Below are the density and volume per atom of 12 crystals of space group Fm-3m. They were calculated, not measured. The method was PBE, and the program was VASP. Mean atomic masses come from the formulas alone. No calculation was needed for them.

```
crystal    density (g/cm³)  mean atomic mass (u)  volume per atom (Å³)
Ge3N                 6.280                  58.0                  15.3
Sc3C                 3.647                  36.7                  16.7
PtSb3                9.920                 140.1                  23.4
CsAs3                5.605                  89.4                  26.5
Sc3As                4.333                  52.4                  20.1
TiSb3                7.120                 103.3                  24.1
AgRhI6               4.522                 121.5                  44.6
Rb2AuPtF6            6.109                  67.7                  18.4
CoSn3                7.825                 103.8                  22.0
Ca2SiS6              2.748                  33.4                  20.2
CdS3                 4.816                  52.1                  18.0
CdTe3                7.229                 123.8                  28.4
```

PtSb3 has the highest density of the table, 9.920 g/cm³. Ca2SiS6 has the lowest, 2.748 g/cm³. Where the mean atomic mass is higher, the density is mostly higher too. Compare AgRhI6 with Ge3N. AgRhI6 has the higher mean atomic mass of the two, 121.5 u against 58.0 u. Its density is still lower, 4.522 g/cm³ against 6.280 g/cm³. This pair is an exception. Despite heavier atoms, AgRhI6 has the lower density. This follows from its volume per atom of 44.6 Å³. The corresponding value for Ge3N is 15.3 Å³. The volume ratio exceeds the mass ratio.

Known property of PBE: slightly too large volumes. Consequence: slightly too low densities.